# Computed net spin moment per atom, volume per atom and density in crystals that contain titanium

For 10 crystals that contain titanium, the net spin moment per atom, volume per atom and density were calculated with PBE, using VASP 6.6.1. The values are collected below. The mean atomic mass needs no calculation of the crystal. It is fixed by the chemical formula.

| crystal | structure | net moment per atom (μB) | volume per atom (Å³) | mean atomic mass (u) | density (g/cm³) |
|---|---|---|---|---|---|
| TiMnZn2O6 | P4/mmm | 0.307 | 10.82 | 32.96 | 5.06 |
| Ti6CrSiC4 | P-6m2 | 0.174 | 12.17 | 34.61 | 4.72 |
| TiCrC | P3m1 | 0.150 | 11.28 | 37.29 | 5.49 |
| TiCr3N | R-3m | 0.000 | 11.54 | 43.57 | 6.27 |
| TiNbS4 | P-4m2 | 0.163 | 18.63 | 44.84 | 4.00 |
| BaSrTiRuO6 | P4mm | 0.071 | 12.69 | 46.99 | 6.15 |
| La2TiFeO6 | Amm2 | 0.400 | 20.35 | 47.75 | 3.90 |
| TiNiGe | Pnma | 0.000 | 13.98 | 59.73 | 7.06 |
| Ti4Co7Ge6 | Im-3m | 0.000 | 13.21 | 61.16 | 7.69 |
| Cs2BaTiS4 | P-3m1 | 0.082 | 30.31 | 72.41 | 3.97 |

The volume per atom is largest for Cs2BaTiS4 (30.31 Å³) and smallest for TiMnZn2O6 (10.82 Å³). Sorting by volume per atom roughly sorts by mean atomic mass as well, in the same direction. TiNbS4 and Ti4Co7Ge6 go the other way. Although the volume per atom of TiNbS4 is larger (18.63 Å³ versus 13.21 Å³), its mean atomic mass of 44.84 u is lower than the 61.16 u found for Ti4Co7Ge6. The 3 crystals that contain chromium have a mean volume per atom of 11.66 Å³, the others one of 17.14 Å³.